All density of states near the Fermi level and mean nearest-neighbour distance values in the following table come from r2SCAN calculations in the unnamed plane-wave code. The table covers 12 crystals that contain silicon.

| crystal | structure | DOS within 0.2 eV of the Fermi level (states/eV per atom) | mean nearest-neighbour distance (Å) |
|---|---|---|---|
| Si7C | Cm | 0.032 | 2.13 |
| La2NiSiS6 | P4/mmm | 0.247 | 2.45 |
| MnCo2Si | Heusler | 0.277 | 2.42 |
| CoNiRuSi6 | P3m1 | 0.327 | 2.31 |
| TaSi2 | Cmcm | 0.367 | 2.51 |
| Al7Si | P4/mmm | 0.378 | 2.79 |
| NiRuSiSn | Pmn2_1 | 0.396 | 2.39 |
| Pd2Si | I4/mmm | 0.406 | 2.46 |
| ZrTaSi | Ima2 | 0.512 | 2.67 |
| Si2Sn | antifluorite | 0.547 | 2.82 |
| Ti3NbSi4 | Pmmm | 0.579 | 2.61 |
| ThSi | CsCl type | 1.327 | 3.15 |

Crystals with a larger mean nearest-neighbour distance mostly have a higher density of states near the Fermi level as well. There are exceptions, such as La2NiSiS6 and CoNiRuSi6: La2NiSiS6 has the larger mean nearest-neighbour distance (2.45 Å against 2.31 Å), yet its density of states near the Fermi level is lower (0.247 states/eV per atom against 0.327 states/eV per atom).